The table lists 16 point defects in crystals that contain iridium. For each one it gives the distance to the site's neighbours and change in volume per atom. All values were calculated with MACE-MPA-0 in MACE.

```
crystal      crystal structure                      defect  mean distance to neighbours (Å)  change in volume (%)
RhIrO4                  Pmn2_1                     6.25% N                           1.9274                  0.35
Ir3RuO8                   C2/m                     6.25% N                           1.9620                  0.03
Na2IrO3                   C2/m                    16.7% Al                           1.9825                 -1.84
IrO2                  P4_2/mnm  As-doped, cell of 24 atoms                           2.2328                  5.84
Ga3Ir                 P4_2/mnm                    12.5% Mn                           2.4354                 -0.85
Ni5Pd2IrSi8                 Pm                      10% Li                           2.5572                  0.50
Al4RhIr                 P4/mmm  Ni-doped, cell of 24 atoms                           2.5626                 -1.06
Pt2Ir2Si3Ge                 Pm                    8.33% As                           2.6501                  0.76
Mn3Al3Ir2                P-6m2                    8.33% Zn                           2.6810                 -0.06
VIr3                Cu3Au type  Ta-doped, cell of 32 atoms                           2.7557                  1.00
Pt4Ir                     I4/m                    6.25% Ga                           2.7637                 -0.50
NbIr                    P4/mmm  Ta-doped, cell of 32 atoms                           2.8427                 -0.02
Lu2AgIrBi2                 R3m  Pd-doped, cell of 24 atoms                           2.8837                 -1.39
Nb3Ir                    Pm-3n                      25% Pt                           2.9087                  0.29
Ti3In3Ir2                P-62m  Nb-doped, cell of 24 atoms                           2.9369                  0.50
ScIr2              cubic Laves  Gd-doped, cell of 24 atoms                           3.1441                  1.34
```

Does the distance to the site's neighbours follow the change in volume per atom here? Not in any clear way. The change in volume per atom ranges from -1.84 % for Na2IrO3 with 16.7% Al up to 5.84 % for As-doped IrO2.